**Calculated density, mean nearest-neighbour distance and density of states near the Fermi level of crystals that contain titanium**

VASP 6.6.1 calculations with PBEsol gave the density, mean nearest-neighbour distance and density of states near the Fermi level of the 10 crystals that contain titanium in the table.

| crystal | density (g/cm³) | mean nearest-neighbour distance (Å) | DOS within 0.2 eV of the Fermi level (states/eV per atom) |
|---|---|---|---|
| TiTaW5Mo (R3m) | 16.3 | 2.708 | 0.55 |
| TiNbMo2 (P2/m) | 8.7 | 2.701 | 1.13 |
| Ti3Bi (P6_3/mmc) | 8.1 | 2.849 | 1.50 |
| TiTaAl3Co3 (R-3m) | 7.7 | 2.627 | 0.63 |
| TiNbAlRu (F-43m) | 7.2 | 2.718 | 1.30 |
| SrTiNi2As2 (R3m) | 6.2 | 2.429 | 0.35 |
| TiCdSeO2 (P4/mmm) | 5.8 | 2.214 | 0.16 |
| TiAlTlAs2 (P-4m2) | 5.8 | 2.654 | 0.72 |
| RbLaTi2S6 (P4/mmm) | 4.0 | 2.539 | 0.22 |
| KTiSeO (Pmm2) | 3.3 | 2.239 | 0.53 |

Crystals with a higher density tend to have a larger mean nearest-neighbour distance. An exception: TiTaW5Mo has a higher density than Ti3Bi (16.3 g/cm³ against 8.1 g/cm³), yet its mean nearest-neighbour distance is smaller (2.708 Å against 2.849 Å).